### Computed density and volume per atom in elemental crystals

For 6 elemental crystals, the density and volume per atom were calculated with PW91, using ABINIT 10.8.3. The values are collected below.

```
crystal      density (g/cm³)  volume per atom (Å³)
Au (hcp)               18.12                  18.1
Pb (hcp)               10.84                  31.8
Cu (I4/mmm)             8.76                  12.0
Sb (hcp)                7.34                  27.5
Zr (hcp)                6.51                  23.3
Al (fcc)                2.70                  16.6
```

The volume per atom ranges from 12.0 Å³ for Cu up to 31.8 Å³ for Pb. In this table the density and the volume per atom show no clear relation. To get the density, divide the mean atomic mass (in u) by the volume per atom (in Å³) and multiply by 1.6605. The result is in g/cm³.